### Worked example: minimum direct gap, density, mean nearest-neighbour distance and lattice parameter c of crystals of space group R-3 that contain oxygen

This exercise uses 10 crystals of space group R-3 that contain oxygen. Their minimum direct gap, density, mean nearest-neighbour distance and lattice parameter c come from calculations with WC in SIESTA 5.4.2.

| crystal | minimum direct gap (eV) | density (g/cm³) | mean nearest-neighbour distance (Å) | c (Å) |
|---|---|---|---|---|
| MgCdC2O6 | 4.5 | 4.12 | 1.4823 | 15.39 |
| BaSnB2O6 | 3.9 | 4.76 | 1.5889 | 17.74 |
| TiZnO3 | 3.2 | 5.21 | 1.9017 | 13.79 |
| ScInO3 | 3.2 | 5.62 | 2.0771 | 14.37 |
| CdTiO3 | 3.1 | 5.86 | 1.9519 | 14.80 |
| Li2NbBiO6 | 1.3 | 5.91 | 1.9826 | 14.47 |
| Li2TaNbO6 | 2.9 | 5.98 | 1.9873 | 13.68 |
| TaNbH2O6 | 2.6 | 6.94 | 1.5622 | 14.23 |
| Ba2BiSbO6 | 2.3 | 7.31 | 2.2008 | 14.65 |
| TaNbAg2O6 | 1.5 | 8.09 | 2.0700 | 13.77 |

Of all the crystals, TaNbAg2O6 has the highest density. It is 8.09 g/cm³. At the other end stands MgCdC2O6, with 4.12 g/cm³. As a rule, the density is lower in the crystals whose minimum direct gap is larger. The rule is not strict.

The trend has exceptions. One is TaNbH2O6. Its minimum direct gap is 2.6 eV, above the 1.3 eV of Li2NbBiO6. But its density, 6.94 g/cm³, is higher than the 5.91 g/cm³ of Li2NbBiO6. On average, the density is 7.00 g/cm³ for the crystals that contain tantalum, of which there are 3. It is 5.54 g/cm³ for the rest.